### Mean nearest-neighbour distance and density of crystals of space group R3m

Below are the mean nearest-neighbour distance and density of 8 crystals of space group R3m. We calculated them with PET-OMAD-S, using UPET. Bear in mind that the mean atomic mass is not a computed value. The formula fixes it.

| crystal | mean nearest-neighbour distance (Å) | mean atomic mass (u) | density (g/cm³) |
|---|---|---|---|
| Si5Ge4C | 2.2385 | 44.30 | 3.9 |
| GaIn3N4 | 2.0749 | 58.78 | 6.7 |
| Al2Ga3Sb5 | 2.6492 | 87.19 | 5.0 |
| Zn5Te4Se | 2.5706 | 91.63 | 5.7 |
| Hf3GeSnC3 | 2.1966 | 95.36 | 9.0 |
| ZnCd3TeSe3 | 2.5522 | 95.89 | 5.7 |
| Al2BiSb | 2.6889 | 96.18 | 5.2 |
| NaBiTe2 | 2.9398 | 121.79 | 5.1 |

NaBiTe2 has the largest mean nearest-neighbour distance in the table, at 2.9398 Å. GaIn3N4 has the smallest mean nearest-neighbour distance, at 2.0749 Å. Compare the mean atomic mass with the mean nearest-neighbour distance. In most cases the crystal whose mean atomic mass is higher also has the larger mean nearest-neighbour distance.

Compare Hf3GeSnC3 and Al2Ga3Sb5. Hf3GeSnC3 has the higher mean atomic mass, 95.36 u against 87.19 u. But its mean nearest-neighbour distance, 2.1966 Å, is smaller than the 2.6492 Å of Al2Ga3Sb5. Hf3GeSnC3 has a mean atomic mass of 95.36 u, and Al2BiSb one of 96.18 u. That is nearly the same. Yet the mean nearest-neighbour distance is 2.1966 Å for Hf3GeSnC3 and 2.6889 Å for Al2BiSb.